Values of formation energy, density and volume per atom for 8 crystals of two elements follow. They were calculated with MACE-MPA-0 in MACE 0.3.16. The mean atomic mass column comes from the formula alone.

| crystal | structure | formation energy (eV/atom) | density (g/cm³) | mean atomic mass (u) | volume per atom (Å³) |
|---|---|---|---|---|---|
| CoW | WC type | 0.2585 | 15.1 | 121.39 | 13.31 |
| CuAg | CsCl type | 0.1180 | 9.4 | 85.71 | 15.14 |
| Co3Ni | P2/m | 0.0004 | 9.0 | 58.87 | 10.88 |
| GaFe5 | Cmmm | -0.0583 | 7.9 | 58.16 | 12.16 |
| TiO | P-62m | -2.5221 | 5.1 | 31.93 | 10.30 |
| Sc2O3 | R3m | -3.5686 | 3.6 | 27.58 | 12.57 |
| Ti3Al5 | Pmmm | -0.4110 | 3.6 | 34.81 | 15.95 |
| CaGa6 | Pm-3m | 0.1553 | 3.5 | 65.49 | 30.66 |

A higher mean atomic mass tends to go with a higher formation energy, with some exceptions. CuAg is an exception: its mean atomic mass is higher than that of CaGa6 (85.71 u against 65.49 u), yet its formation energy is lower (0.1180 eV/atom against 0.1553 eV/atom). CoW has the highest formation energy (0.2585 eV/atom), Sc2O3 the lowest formation energy (-3.5686 eV/atom).